The table covers 15 crystals that contain sulfur. Its columns give the minimum optical phonon frequency and density, as calculated with r2SCAN+rVV10 in the unnamed plane-wave code.

| crystal | structure | min. optical phonon at Γ (cm⁻¹) | density (g/cm³) |
|---|---|---|---|
| ReTeS | R3m | 114 | 9.1 |
| Pt2TeSeS2 | P3m1 | −221 | 8.8 |
| WS2 | R3m | 299 | 7.6 |
| Bi2Te2S | R-3m | 36 | 7.4 |
| WMoSe2S2 | P-6m2 | 25 | 7.2 |
| NbPt3S8 | P-3m1 | −117 | 6.6 |
| GaTlSeS | P-6m2 | 19 | 6.2 |
| GeSb2Te2S2 | R3m | 38 | 5.6 |
| ZrHf2TiS8 | P2/m | 36 | 4.8 |
| ZnIn2S4 | P6_3mc | 19 | 4.4 |
| ZrPdS4 | P2/m | −77 | 4.4 |
| ScInCS | P3m1 | 80 | 4.1 |
| TiSnS4 | P2/m | −97 | 3.8 |
| TiNbS4 | P-6m2 | 26 | 3.8 |
| ZrS2 | CdI2 type | 164 | 3.8 |

The lowest minimum optical phonon frequency is found for Pt2TeSeS2, with −221 cm⁻¹. The highest is found for WS2, with 299 cm⁻¹. Knowing the minimum optical phonon frequency of a crystal in this table says little about its density.

Some frequencies in the table are negative. By convention, these are imaginary frequencies. Their presence shows that the structure is not stable in this form. These calculations do not tell whether each crystal can be made. Some are known only on paper.